The table below lists the lattice parameter c and mean nearest-neighbour distance of 12 crystals of space group Pbcn. I calculated all values with PBE in VASP 6.6.1.

| crystal | c (Å) | mean nearest-neighbour distance (Å) |
|---|---|---|
| Fe2N | 4.75 | 1.8737 |
| GeO2 | 4.84 | 1.8974 |
| MgH2 | 4.92 | 1.9142 |
| MgF2 | 5.11 | 1.9900 |
| YTaO4 | 5.22 | 2.0005 |
| SnO2 | 5.31 | 2.0662 |
| Sc2O3 | 5.52 | 2.0803 |
| Mo2C | 5.22 | 2.1016 |
| W2C | 5.23 | 2.1127 |
| In2O3 | 5.68 | 2.1710 |
| Nb2C | 5.44 | 2.1787 |
| Y2O3 | 5.90 | 2.2425 |

I see a tendency for mean nearest-neighbour distance and lattice parameter c to go up together, with some exceptions. Among the exceptions I count Mo2C and SnO2. Here the crystal with the larger mean nearest-neighbour distance, Mo2C (2.1016 Å against 2.0662 Å), has the smaller lattice parameter c (5.22 Å against 5.31 Å). If I take only the 6 crystals that contain oxygen, the mean lattice parameter c is 5.41 Å. Without them it is 5.11 Å. No crystal in the table has a lattice parameter c above that of Y2O3 (5.90 Å) or below that of Fe2N (4.75 Å).